# Films with (0001) faces: band gap, electron affinity and ionisation energy

The table below lists the band gap, electron affinity and ionisation energy of 10 films with (0001) faces, all calculated at the PBE+D3(BJ) level with GPAW. The calculations start from structures that had been relaxed with PBEsol.

| crystal | crystal structure | film | band gap (eV) | electron affinity (eV) | ionisation energy (eV) |
|---|---|---|---|---|---|
| Al2O3(0001) | R-3c | 6.5 Å | 5.13 | 1.914 | 7.043 |
| Si15Sb2N18(0001) | – | 7 Å, Sb at the surface | 1.53 | 3.691 | 5.221 |
| Si15P2N18(0001) | – | 7 Å, P at the surface | 1.51 | 4.296 | 5.804 |
| SiO2(0001) | P3_221 | 16.3 Å | 4.02 | 4.096 | 8.120 |
| Si3N4(0001) | P6_3/m | 4.4 Å | 1.26 | 4.408 | 5.664 |
| GeO2(0001) | P3_121 | 5.7 Å | 2.21 | 5.667 | 7.873 |
| Te(0001) | P3_221 | 11.9 Å | 0.19 | 4.994 | 5.185 |
| Se2C5O8(0001) | – | 8 Å, Se at the surface | 1.51 | 3.172 | 4.680 |
| C5S2O8(0001) | – | 8 Å, S at the surface | 2.52 | 3.271 | 5.795 |
| Si15As2N18(0001) | – | 7 Å, As at the surface | 1.18 | 4.144 | 5.328 |

The ionisation energy ranges from 4.680 eV for Se2C5O8(0001) to 8.120 eV for SiO2(0001). The band gap and the ionisation energy broadly rise together: where the one is larger, the other is usually higher as well.

The tendency does not hold for Se2C5O8(0001) and Si15As2N18(0001). Although the band gap of Se2C5O8(0001) is larger (1.51 eV as against 1.18 eV), its ionisation energy of 4.680 eV is lower than the 5.328 eV of Si15As2N18(0001). A similar departure is seen for Si15Sb2N18(0001) relative to Si3N4(0001): with a band gap of 1.53 eV against 1.26 eV, Si15Sb2N18(0001) has the larger value, and yet its ionisation energy is lower, 5.221 eV compared with 5.664 eV for Si3N4(0001).